# Worked example: lattice parameter a, density and formation energy of crystals of space group Pmm2 that contain sulfur

Below you will find 7 crystals of space group Pmm2 that contain sulfur, together with their lattice parameter a, density and formation energy. These numbers were calculated using the unnamed plane-wave code and rVV10. The mean atomic mass is included for comparison. It follows from the formula rather than from the calculations.

```
crystal    a (Å)  mean atomic mass (u)  density (g/cm³)  formation energy (eV/atom)
AlGaS2Br2  3.568                 53.44             3.83                      −1.021
CrCoS2Br2  3.500                 55.81             4.35                      −0.732
GaNiS2Br2  3.512                 58.72             4.42                      −0.632
NaSbTeS    4.314                 76.10             4.59                      −0.510
ReMo3S8    3.206                 60.88             5.47                      −0.821
Cd4Te2SeS  4.313                101.98             6.27                      −0.370
TlSbTeS    4.338                121.45             6.80                      −0.156
```

In most cases, a crystal whose formation energy is higher also has a higher mean atomic mass. Compared with ReMo3S8, CrCoS2Br2 has the higher formation energy (−0.732 eV/atom against −0.821 eV/atom), yet its mean atomic mass of 55.81 u is lower than the 60.88 u of ReMo3S8.

The highest formation energy in this table is that of TlSbTeS, −0.156 eV/atom, while the lowest is that of AlGaS2Br2, −1.021 eV/atom. The mean formation energy is −0.345 eV/atom for the 3 crystals that contain tellurium, and −0.801 eV/atom for those that do not.